Maximum shift of a host atom and defect formation energy of silicon vacancies: calculated values

For each of 15 silicon vacancies, the maximum shift of a host atom and defect formation energy were calculated with PBE using the unnamed code and are given in the table below.

| crystal | crystal structure | defect | max. shift of a host atom (Å) | defect formation energy (eV) |
|---|---|---|---|---|
| YScSi2O7 | C2 | Si vacancy, cell of 32 atoms | 0.824 | 15.02 |
| MoSi3C4 | Cm | Si vacancy (site 3 of 6), cell of 31 atoms | 0.327 | 5.05 |
| Si7Sn | Pmm2 | Si vacancy (site 3 of 5), cell of 31 atoms | 0.115 | 3.65 |
| NiPdSi | P-62m | Si vacancy (next to 6 Ni and 3 Pd), cell of 26 atoms | 0.058 | 3.32 |
| HfTi7Si8 | Pm | Si vacancy (site 8 of 8), cell of 31 atoms | 0.164 | 2.55 |
| Ti3WSi3Ge | Pm | Si vacancy (next to 4 Ge, 2 Si, 4 Ti and 2 W), cell of 31 atoms | 0.249 | 2.44 |
| Ti2Si3Ge | C2 | Si vacancy (next to 5 Si and 5 Ti), cell of 35 atoms | 0.132 | 2.38 |
| SnGeSiC | R3m | Si vacancy, cell of 27 atoms | 0.440 | 2.38 |
| Si3Ge3Sn2 | Cm | Si vacancy (site 3 of 3), cell of 31 atoms | 1.100 | 1.77 |
| Si5GeSn2 | Cm | Si vacancy (site 3 of 3), cell of 31 atoms | 0.655 | 1.77 |
| Si5Sn3 | R3m | Si vacancy (site 3 of 5), cell of 31 atoms | 0.845 | 1.74 |
| Ni3Pt5Si6Ge2 | Pm | Si vacancy (site 6 of 6), cell of 31 atoms | 0.150 | 1.12 |
| Ni2Pd2Si3Ge | Pm | Si vacancy (site 3 of 3), cell of 31 atoms | 0.213 | 1.08 |
| HfSi | Pnma | Si vacancy, cell of 31 atoms | 0.110 | 0.90 |
| Si5GeC4 | Imm2 | Si vacancy (next to 2 C), cell of 29 atoms | 0.406 | 0.83 |

The data give no clear link between the maximum shift of a host atom and the defect formation energy. The Si vacancy in Si3Ge3Sn2 has the largest maximum shift of a host atom in the table, 1.100 Å, and the Si vacancy in NiPdSi the smallest, 0.058 Å. Mean maximum shift of a host atom: 0.631 Å for the 5 crystals that contain tin, 0.263 Å for the rest. Defect energies are for neutral defects, with atoms exchanged with the pure elements.